# Table of crystals of space group R3m with their bulk modulus and elastic constant C44

The table lists the bulk modulus and elastic constant C44 of 7 crystals of space group R3m, calculated with MACE-MPA-0+D3(BJ) in MACE 0.3.16.

```
crystal     bulk modulus (GPa)  C44 (GPa)
Al4GaSb4P                 64.2       23.9
Sc2Zn2CdO6               131.6       22.9
In5Sb2As3                 49.3       14.9
InBi3S6                   35.9       14.6
AlSe                      38.5       13.5
ZnHgSe2                   53.2       13.0
Zn2PbI6                   17.9        7.4
```

The bulk modulus ranges from 17.9 GPa for Zn2PbI6 to 131.6 GPa for Sc2Zn2CdO6. As a rule, the bulk modulus is higher where the elastic constant C44 is higher. Compare InBi3S6 with ZnHgSe2: the elastic constant C44 is 14.6 GPa for InBi3S6 and 13.0 GPa for ZnHgSe2, while the bulk modulus is 35.9 GPa and 53.2 GPa. So the crystal with the higher elastic constant C44 here has the lower bulk modulus.